Films that contain iron, calculated mean nearest-neighbour distance, net spin moment per atom and work function

The 9 films that contain iron in the table come with their mean nearest-neighbour distance, net spin moment per atom and work function. These are PBE results from GPAW.

```
crystal,crystal structure,film,mean nearest-neighbour distance (Å),net moment per atom (μB),work function (eV)
Fe2NiRu(110),–,"8 Å, Ni at the surface",2.48,1.932,4.61
FeB(001),Pnma,4.0 Å,1.87,1.001,4.73
Fe2CoPd(110),P4/mmm,5.8 Å,2.47,1.999,4.70
Zr3Hf2Fe(11-20),–,"10 Å, Fe at the surface",2.74,0.020,3.35
Al5Fe2Ni7(110),–,"14 Å, Fe at the surface",2.48,0.524,4.70
FeNi(010),P4/mmm,7.2 Å,2.45,1.739,4.52
Fe3Co(010),Cmmm,6.0 Å,2.44,2.436,4.83
FeSe(11-20),NiAs type,5.7 Å,2.36,0.920,4.85
AlFe3(110),Fm-3m,6.1 Å,2.46,1.730,4.69
```

Of all entries, Zr3Hf2Fe(11-20) has the largest mean nearest-neighbour distance, 2.74 Å. FeB(001) has the smallest one, 1.87 Å. Where the mean nearest-neighbour distance is larger, the work function is usually smaller. Al5Fe2Ni7(110) and FeNi(010) go against this tendency. Al5Fe2Ni7(110) has the larger mean nearest-neighbour distance (2.48 Å against 2.45 Å), but its work function is larger (4.70 eV against 4.52 eV).